### Results for crystals that contain tellurium: mean nearest-neighbour distance and density of states near the Fermi level

Calculations with PBE+D3(BJ) in VASP give the mean nearest-neighbour distance and density of states near the Fermi level listed below for 10 crystals that contain tellurium.

```
crystal             mean nearest-neighbour distance (Å)  DOS within 0.2 eV of the Fermi level (states/eV per atom)
BiTe (NiAs type)                                   3.22                                                       0.60
NbBiTe2Se2 (P-6m2)                                 2.89                                                       0.68
CdSnTe2 (P-6m2)                                    2.87                                                       0.27
ZrTiTe4 (P2/m)                                     2.79                                                       0.38
HfTeSe (P-6m2)                                     2.79                                                       0.35
NbSn2Te3Se3 (P3m1)                                 2.77                                                       0.60
As2Te (P4/nmm)                                     2.61                                                       0.30
Mo2PTe2 (R-3m)                                     2.57                                                       0.96
PdTeS (P3m1)                                       2.55                                                       0.42
Pt3TeSe4S (Cm)                                     2.50                                                       0.43
```

Among these crystals, the mean nearest-neighbour distance of BiTe is the largest, at 3.22 Å. That of Pt3TeSe4S is the smallest, at 2.50 Å. Knowing the mean nearest-neighbour distance of a crystal in this table gives no clear indication of its density of states near the Fermi level. Although the mean nearest-neighbour distance of Mo2PTe2 (2.57 Å) is close to that of PdTeS (2.55 Å), their density of states near the Fermi level differs clearly: 0.96 states/eV per atom against 0.42 states/eV per atom.